The table lists the mean nearest-neighbour distance and density of 12 crystals that contain silicon, calculated with GFN1-xTB in tblite 0.8.0.

```json
[
  {"crystal": "Si14GeSn", "structure": "P-4m2", "mean nearest-neighbour distance (Å)": 2.43, "density (g/cm³)": 2.68},
  {"crystal": "Si4Ge", "structure": "R-3m", "mean nearest-neighbour distance (Å)": 2.43, "density (g/cm³)": 2.75},
  {"crystal": "Si4GeC3", "structure": "P3m1", "mean nearest-neighbour distance (Å)": 1.97, "density (g/cm³)": 3.19},
  {"crystal": "SiC3", "structure": "C2", "mean nearest-neighbour distance (Å)": 1.67, "density (g/cm³)": 3.34},
  {"crystal": "Si5GeSnC", "structure": "Cm", "mean nearest-neighbour distance (Å)": 2.21, "density (g/cm³)": 3.58},
  {"crystal": "Si5Sn2", "structure": "R3m", "mean nearest-neighbour distance (Å)": 2.46, "density (g/cm³)": 3.67},
  {"crystal": "SiGe3", "structure": "P3m1", "mean nearest-neighbour distance (Å)": 2.48, "density (g/cm³)": 4.30},
  {"crystal": "Si3Ge9Sn4", "structure": "Cm", "mean nearest-neighbour distance (Å)": 2.49, "density (g/cm³)": 4.94},
  {"crystal": "SiGe7C8", "structure": "P3m1", "mean nearest-neighbour distance (Å)": 1.88, "density (g/cm³)": 4.98},
  {"crystal": "Si4Ge4Sn3Pb", "structure": "Cm", "mean nearest-neighbour distance (Å)": 2.49, "density (g/cm³)": 5.04},
  {"crystal": "Si3Ge8Sn2Pb", "structure": "Cm", "mean nearest-neighbour distance (Å)": 2.50, "density (g/cm³)": 5.13},
  {"crystal": "SiSn7", "structure": "P3m1", "mean nearest-neighbour distance (Å)": 2.74, "density (g/cm³)": 5.47}
]
```

Across the table, the density spans from 2.68 g/cm³ for Si14GeSn up to 5.47 g/cm³ for SiSn7. In most cases, the crystals with the higher density also have the larger mean nearest-neighbour distance.

A departure from this pattern appears for SiGe7C8 and Si14GeSn. The density is higher for SiGe7C8 (4.98 g/cm³) than for Si14GeSn (2.68 g/cm³), yet the mean nearest-neighbour distance is smaller for SiGe7C8 (1.88 Å) than for Si14GeSn (2.43 Å). A similar density does not guarantee a similar mean nearest-neighbour distance. SiGe7C8 and Si4Ge4Sn3Pb have a density of 4.98 g/cm³ and 5.04 g/cm³ but a mean nearest-neighbour distance of 1.88 Å and 2.49 Å.

These calculations do not establish that every crystal considered here can be made. Some are known only on paper.